The table below lists the volume per atom and band gap of 9 crystals that contain gallium, all calculated with PBEsol in CP2K.

| crystal | volume per atom (Å³) | band gap (eV) |
|---|---|---|
| Al3Ga2P5 (R3m) | 20.602 | 1.45 |
| Al3GaSb2AsP (Pm) | 25.662 | 0.66 |
| SrGaGeH (P3m1) | 19.162 | 0.35 |
| Ga7Sb3As2P2 (P1) | 24.677 | 0.27 |
| GaInCu2O4 (P-3m1) | 12.523 | 0.22 |
| Ga4PN3 (Pm) | 13.465 | 0.00 |
| AlGa3Sb2N2 (Pmm2) | 18.904 | 0.00 |
| AlGa2InSb4 (R3m) | 31.155 | 0.00 |
| AlGaIn2As4 (P3m1) | 26.107 | 0.00 |

The table shows no clear relationship between the volume per atom and the band gap. In this set, GaInCu2O4 has the smallest volume per atom, at 12.523 Å³, and AlGa2InSb4 the largest volume per atom, at 31.155 Å³.